**A table of formation energy, band gap and degree of spin polarisation near the Fermi level for crystals that contain strontium**

The formation energy, band gap and degree of spin polarisation near the Fermi level shown for these 6 crystals that contain strontium are calculated values, obtained with PBEsol in Quantum ESPRESSO 7.5. Mean atomic masses are fixed by the formula alone and are not outputs of the calculations.

<table>
<tr><th>crystal</th><th>structure</th><th>formation energy (eV/atom)</th><th>band gap (eV)</th><th>mean atomic mass (u)</th><th>degree of spin polarisation (%)</th></tr>
<tr><td>Sr2CrCuO4</td><td>P4/mmm</td><td>-2.002</td><td>0.000</td><td>44.35</td><td>65.2</td></tr>
<tr><td>Sr2Ir2O5</td><td>P4/mmm</td><td>-1.532</td><td>0.000</td><td>71.07</td><td>24.4</td></tr>
<tr><td>Sr2TiRuO6</td><td>P4/mmm</td><td>-2.593</td><td>0.000</td><td>42.02</td><td>19.9</td></tr>
<tr><td>SrMn2P2</td><td>P-3m1</td><td>-0.667</td><td>0.000</td><td>51.89</td><td>15.1</td></tr>
<tr><td>Sr2TiCoO6</td><td>P4/mmm</td><td>-2.548</td><td>0.000</td><td>37.80</td><td>87.6</td></tr>
<tr><td>Sr2HfCrO6</td><td>P4/mmm</td><td>-2.926</td><td>0.000</td><td>50.17</td><td>100.0</td></tr>
</table>

As a rule, though not without exceptions, the formation energy is lower where the degree of spin polarisation near the Fermi level is higher. Sr2CrCuO4 and Sr2TiRuO6 do not fit the pattern. The degree of spin polarisation near the Fermi level of Sr2CrCuO4, 65.2 %, is higher than that of Sr2TiRuO6, 19.9 %, but its formation energy is higher: -2.002 eV/atom versus -2.593 eV/atom. Of all the crystals listed, SrMn2P2 has the highest formation energy (-0.667 eV/atom) and Sr2HfCrO6 the lowest formation energy (-2.926 eV/atom).